# Table of elastic constant C33 and density for crystals of four elements

We ran PBEsol calculations in the unnamed plane-wave code for 10 crystals of four elements. The table shows the resulting elastic constant C33 and density.

| crystal | C33 (GPa) | density (g/cm³) |
|---|---|---|
| Sc2FeCoO6 (R3) | 267.6 | 4.863 |
| Sc3Al3Ga2Ru (P-62m) | 180.4 | 4.873 |
| RbKNb2O6 (P4/mmm) | 407.2 | 5.247 |
| MgCdHgSe3 (P3m1) | 76.2 | 5.741 |
| Sc2GaIn2N5 (R-3m) | 379.8 | 6.721 |
| Li2LuInO4 (I-4m2) | 70.0 | 6.796 |
| ScAlBi2O6 (P-6m2) | 226.3 | 7.130 |
| ZrTa2SiC4 (P3m1) | 249.9 | 8.175 |
| ZrTiPb2O6 (P4/mmm) | 315.6 | 8.232 |
| HfTiPb2O6 (P4/mmm) | 328.4 | 9.373 |

The elastic constant C33 does not tell you much about the density here. We see no clear trend. The density spans from 4.863 g/cm³ for Sc2FeCoO6 to 9.373 g/cm³ for HfTiPb2O6.